We take 10 crystals of space group I4mm and compare their formation energy, volume per atom, minimum direct gap and density, calculated with PBE using Quantum ESPRESSO 7.5.

\begin{tabular}{lrrrr}
\hline
crystal & formation energy (eV/atom) & volume per atom (Å³) & minimum direct gap (eV) & density (g/cm³) \\
\hline
Pb5Te3SeS & -0.4404 & 32.85 & 0.534 & 7.7 \\
Cs5Sr2BiSb2 & -0.5648 & 50.76 & 0.166 & 4.2 \\
Cs2YInBrCl5 & -1.9440 & 38.73 & 3.463 & 3.1 \\
TiWO5 & -2.3980 & 17.76 & 0.747 & 4.2 \\
CaLaInO4 & -2.4254 & 15.21 & 3.608 & 5.6 \\
HfMoO5 & -2.4424 & 19.36 & 1.015 & 4.3 \\
CaYGaO4 & -2.6825 & 12.27 & 4.274 & 5.1 \\
CaLaGaO4 & -2.6876 & 13.06 & 3.670 & 5.7 \\
BaTi2SnO6 & -2.7060 & 14.77 & 2.424 & 5.0 \\
CaLaAlO4 & -3.1616 & 12.28 & 3.449 & 5.2 \\
\hline
\end{tabular}

CaYGaO4 has the largest minimum direct gap in the table, 4.274 eV, while Cs5Sr2BiSb2 has the smallest, 0.166 eV. Minimum direct gap and volume per atom roughly move against each other: where the minimum direct gap is larger, the volume per atom is mostly smaller. Compare Cs2YInBrCl5 and TiWO5. The minimum direct gap of Cs2YInBrCl5 is larger (3.463 eV against 0.747 eV), but its volume per atom is larger (38.73 Å³ against 17.76 Å³). PBE tends to give slightly larger volumes than measured, so the densities here are likely slightly too low.